We look at 12 crystals that contain oxygen. Their band gap, mean nearest-neighbour distance and formation energy were calculated with PBEsol. The code was VASP 6.6.1. The mean atomic mass is not a calculated result. It follows from the formula. Keep in mind that some of these crystals exist only on paper. The calculations do not show which ones can be made.

| crystal | structure | band gap (eV) | mean nearest-neighbour distance (Å) | formation energy (eV/atom) | mean atomic mass (u) |
|---|---|---|---|---|---|
| HfTiAl4O10 | Amm2 | 3.136 | 1.87 | -3.19 | 30.9 |
| LaTi2AlO6 | Pmn2_1 | 0.000 | 1.92 | -3.01 | 35.8 |
| MgSc2SnO6 | Imm2 | 1.544 | 2.01 | -2.75 | 32.9 |
| BaZrNbPbO6 | Pmmm | 0.000 | 2.20 | -2.73 | 62.5 |
| NaTaGeO5 | C2/c | 3.402 | 1.88 | -2.37 | 44.6 |
| Sr2NiMoO6 | Fm-3m | 0.622 | 2.09 | -2.32 | 42.6 |
| HfGe2SnO8 | I-4m2 | 2.366 | 1.81 | -2.18 | 47.5 |
| SiGe3O8 | C2/m | 2.238 | 1.83 | -2.03 | 31.2 |
| Ga2PbO4 | Ama2 | 3.431 | 1.91 | -1.73 | 58.7 |
| FeO | P4_2/mmc | 0.000 | 1.89 | -0.98 | 35.9 |
| Mg6Si2SO | C2/m | 0.000 | 2.28 | -0.73 | 25.0 |
| NaAuO2 | P-3m1 | 0.000 | 2.30 | -0.43 | 63.0 |

Split the table in two. The 3 crystals that contain germanium have a mean band gap of 2.669 eV. The rest have a mean of 0.970 eV. There is a tendency here. A larger band gap mostly means a smaller mean nearest-neighbour distance. The tendency does not hold for Ga2PbO4 and SiGe3O8. The band gap is 3.431 eV for Ga2PbO4 and 2.238 eV for SiGe3O8. The mean nearest-neighbour distance is 1.91 Å for Ga2PbO4 and 1.83 Å for SiGe3O8, so larger for Ga2PbO4.